Calculation of mean nearest-neighbour distance and basal-plane lattice thermal conductivity at 300 K for crystals of space group P-3m1

The table lists the mean nearest-neighbour distance and basal-plane lattice thermal conductivity at 300 K of 10 crystals of space group P-3m1, as calculated with PET-MAD-S 1.6+D3(BJ) in UPET 0.3.1. The mean atomic mass in the table is not a result of the calculations but follows from the formula.

```json
[
  {"crystal": "BaMg2Sb2", "mean nearest-neighbour distance (Å)": 3.01, "basal-plane lattice thermal conductivity at 300 K (W/(m K))": 6.6, "mean atomic mass (u)": 85.89},
  {"crystal": "BTe", "mean nearest-neighbour distance (Å)": 1.99, "basal-plane lattice thermal conductivity at 300 K (W/(m K))": 69.9, "mean atomic mass (u)": 69.20},
  {"crystal": "BeTe", "mean nearest-neighbour distance (Å)": 2.46, "basal-plane lattice thermal conductivity at 300 K (W/(m K))": 24.9, "mean atomic mass (u)": 68.31},
  {"crystal": "BaMg2As2", "mean nearest-neighbour distance (Å)": 2.82, "basal-plane lattice thermal conductivity at 300 K (W/(m K))": 6.8, "mean atomic mass (u)": 67.16},
  {"crystal": "BaMg2P2", "mean nearest-neighbour distance (Å)": 2.75, "basal-plane lattice thermal conductivity at 300 K (W/(m K))": 7.3, "mean atomic mass (u)": 49.58},
  {"crystal": "CaZn2P2", "mean nearest-neighbour distance (Å)": 2.51, "basal-plane lattice thermal conductivity at 300 K (W/(m K))": 8.1, "mean atomic mass (u)": 46.56},
  {"crystal": "BSe", "mean nearest-neighbour distance (Å)": 1.88, "basal-plane lattice thermal conductivity at 300 K (W/(m K))": 103.9, "mean atomic mass (u)": 44.89},
  {"crystal": "BeSe", "mean nearest-neighbour distance (Å)": 2.22, "basal-plane lattice thermal conductivity at 300 K (W/(m K))": 54.2, "mean atomic mass (u)": 43.99},
  {"crystal": "BS", "mean nearest-neighbour distance (Å)": 1.82, "basal-plane lattice thermal conductivity at 300 K (W/(m K))": 201.3, "mean atomic mass (u)": 21.44},
  {"crystal": "BeS", "mean nearest-neighbour distance (Å)": 2.08, "basal-plane lattice thermal conductivity at 300 K (W/(m K))": 86.2, "mean atomic mass (u)": 20.54}
]
```

The basal-plane lattice thermal conductivity at 300 K ranges from 6.6 W/(m K) for BaMg2Sb2 to 201.3 W/(m K) for BS. Crystals with a higher basal-plane lattice thermal conductivity at 300 K tend to have a smaller mean nearest-neighbour distance. Against the trend, a higher basal-plane lattice thermal conductivity at 300 K is found for BeS than for BTe (86.2 W/(m K) and 69.9 W/(m K)), whereas the mean nearest-neighbour distance of BeS is larger: 2.08 Å, compared with 1.99 Å. The basal-plane lattice thermal conductivity at 300 K is seen to fall at every step of the series BS 201.3 W/(m K), BSe 103.9 W/(m K), BTe 69.9 W/(m K), in which a single element is replaced by the next one down its group. The 3 crystals that contain boron have a mean basal-plane lattice thermal conductivity at 300 K of 125.0 W/(m K). For the others, the mean is 27.7 W/(m K).